For 11 crystals that contain aluminium we have calculated the mean nearest-neighbour distance, elastic constant C11 and elastic constant C13 with MACE-MPA-0+D3(BJ), using MACE, and the results are collected in the following table.

| crystal | mean nearest-neighbour distance (Å) | C11 (GPa) | C13 (GPa) |
|---|---|---|---|
| NbAlSi2O8 (I-4m2) | 1.69 | 308.14 | 166 |
| AlO (I4/mmm) | 1.91 | 166.22 | 54 |
| LaScAl2O6 (R3) | 1.97 | 371.36 | 91 |
| Sc2AlInO6 (R3) | 1.98 | 322.29 | 110 |
| AlInO3 (R3m) | 1.99 | 209.98 | 121 |
| AlIn3O6 (R3) | 2.00 | 309.51 | 109 |
| LaScAlBiO6 (R3) | 2.04 | 283.20 | 75 |
| Al2SeS (R3m) | 2.38 | 100.27 | 14 |
| AlSe (R3m) | 2.44 | 92.02 | 17 |
| AlAgSe2 (I-42d) | 2.46 | 76.26 | 51 |
| NaAlSe2 (I-42d) | 2.51 | 80.08 | 28 |

We can see a general tendency here: where the elastic constant C11 is higher, the mean nearest-neighbour distance is mostly smaller. Looking closely, AlIn3O6 and AlO do not fit the pattern. The elastic constant C11 is 309.51 GPa for AlIn3O6 and 166.22 GPa for AlO, while the mean nearest-neighbour distance is 2.00 Å for AlIn3O6 and 1.91 Å for AlO, so the mean nearest-neighbour distance of AlIn3O6 is larger. In the table, NaAlSe2 has the largest mean nearest-neighbour distance and NbAlSi2O8 the smallest, with values of 2.51 Å and 1.69 Å respectively.